We calculate the degree of spin polarisation near the Fermi level and maximum atomic spin moment of 8 crystals of space group P-3m1 with PBE, using CP2K, and collect the results in the table below. Before these calculations, another method, PBE+D3(BJ), relaxed the structures. You do not need a calculation for the mean atomic mass, since the formula already gives it.

```
crystal   degree of spin polarisation (%)  max. spin moment of an atom (μB)  mean atomic mass (u)
Li2VF6                             100.00                              1.09                    20
VSnSe4                              69.46                              1.67                    81
VPtSe2S2                            67.58                              1.54                    78
VSn2Se6                             68.72                              1.81                    85
V3Se2S4                              0.51                              0.74                    49
VSnSe2S2                            76.83                              1.49                    65
LiV3Se6                              2.19                              0.97                    63
Na2VF6                             100.00                              1.08                    23
```

In general, a larger maximum atomic spin moment goes with a higher mean atomic mass in this table. The tendency breaks for Li2VF6 and V3Se2S4. With 1.09 μB against 0.74 μB, the maximum atomic spin moment of Li2VF6 is larger, yet its mean atomic mass (20 u) is lower than that of V3Se2S4 (49 u).

VSn2Se6 has the largest maximum atomic spin moment in the table, 1.81 μB, and V3Se2S4 has the smallest, 0.74 μB. Split the table into the 3 crystals that contain tin and the rest. The mean maximum atomic spin moment is 1.66 μB in the first group and 1.08 μB in the second.